### Band gaps for a set of crystals that contain oxygen

The following values of the band gaps refer to 10 crystals that contain oxygen and were obtained from r2SCAN+rVV10 calculations performed with the unnamed code. Relaxation of the crystal structures had been carried out beforehand with HSE06. The mean atomic mass is included for reference. It is derived from the composition, not calculated.

```json
[
  {"crystal": "SnPb3O6", "structure": "R-3", "band gap (eV)": 1.2, "mean atomic mass (u)": 83.63},
  {"crystal": "Y4Cu4Se3SO4", "structure": "I4mm", "band gap (eV)": 1.7, "mean atomic mass (u)": 58.92},
  {"crystal": "La2MgMnO6", "structure": "R-3", "band gap (eV)": 2.9, "mean atomic mass (u)": 45.31},
  {"crystal": "La2MnCdO6", "structure": "R-3", "band gap (eV)": 2.6, "mean atomic mass (u)": 54.12},
  {"crystal": "La2NiO4", "structure": "I4/mmm", "band gap (eV)": 1.2, "mean atomic mass (u)": 57.22},
  {"crystal": "Y4Cu4SeS3O4", "structure": "I4mm", "band gap (eV)": 1.8, "mean atomic mass (u)": 53.06},
  {"crystal": "BaY2NiO5", "structure": "Immm", "band gap (eV)": 1.6, "mean atomic mass (u)": 50.43},
  {"crystal": "BiFeO3", "structure": "R3c", "band gap (eV)": 1.9, "mean atomic mass (u)": 62.56},
  {"crystal": "SrCoGe2O6", "structure": "C2/c", "band gap (eV)": 1.6, "mean atomic mass (u)": 38.78},
  {"crystal": "YCuSeO", "structure": "P4/nmm", "band gap (eV)": 1.7, "mean atomic mass (u)": 61.86}
]
```

For the subset of 3 crystals that contain lanthanum, the average band gap amounts to 2.2 eV, whereas the other crystals give an average of 1.6 eV. Comparing the band gap with the mean atomic mass across the table reveals no evident trend.